# Computed maximum zone-centre phonon frequency without LO shift and volume per atom of selected crystals of space group P-4m2

The table below gives the maximum zone-centre phonon frequency without LO shift and volume per atom of 20 crystals of space group P-4m2, all calculated with MACE-MPA-0 in MACE.

| crystal | max. phonon at Γ, no LO shift (cm⁻¹) | volume per atom (Å³) |
|---|---|---|
| La2MoSbSe2 | 151 | 26.68 |
| Zr2GaBiTe2 | 174 | 23.95 |
| La2CuAgGe4 | 180 | 22.83 |
| Zr2HfTiSe8 | 215 | 23.56 |
| Mn2Ni3Cu3 | 251 | 12.06 |
| CdHgS2 | 255 | 26.71 |
| Nb2Co2SiGe | 289 | 15.51 |
| Zr2HfGeS8 | 324 | 20.61 |
| Al2Ni2CuIr | 366 | 15.47 |
| Nb2Al3Co3 | 371 | 13.85 |
| AlIn2BSb4 | 374 | 29.69 |
| Si3Ge | 397 | 21.07 |
| GeSn2C | 428 | 22.25 |
| Mg2Co3Ni3C2 | 520 | 10.86 |
| Mg2Fe3Co3C2 | 547 | 11.05 |
| Al3BP2N2 | 621 | 13.10 |
| HfNbSn2O8 | 662 | 11.79 |
| Hf3NbO8 | 682 | 11.18 |
| WSiC2 | 698 | 11.59 |
| HfGe2SnO8 | 741 | 10.93 |

The maximum zone-centre phonon frequency without LO shift and the volume per atom broadly move in opposite directions: where the former is higher, the latter is usually smaller. The tendency does not hold for GeSn2C and Mn2Ni3Cu3. With a maximum zone-centre phonon frequency without LO shift of 428 cm⁻¹, GeSn2C exceeds Mn2Ni3Cu3 (251 cm⁻¹), while its volume per atom of 22.25 Å³ is larger than the 12.06 Å³ of Mn2Ni3Cu3. Of the crystals listed, AlIn2BSb4 has the largest volume per atom, at 29.69 Å³, and Mg2Co3Ni3C2 the smallest, at 10.86 Å³. Crystals that contain oxygen, 3 in number, show a mean volume per atom of 11.30 Å³, compared with 18.87 Å³ for the rest.